For 11 single layers, the ionisation energy and band gap were calculated in VASP at the revPBE+D3(BJ) level and are listed below.

```
crystal    ionisation energy (eV)  band gap (eV)
Si2CO2                        7.1            2.8
PbI2                          6.2            2.7
GaSe                          5.8            2.2
BN                            5.7            4.6
BiSbTeSe2                     5.4            1.0
AlB2N3                        5.3            3.8
Sb2TeSe2                      5.3            0.9
AlN                           5.2            3.0
Al2BN3                        5.2            3.3
Bi2PICl2                      5.0            1.2
Sb2PICl2                      4.9            1.0
```

Of all entries, Si2CO2 has the highest ionisation energy at 7.1 eV, while Sb2PICl2 has the lowest at 4.9 eV. Across these crystals, band gap shows no clear dependence on ionisation energy.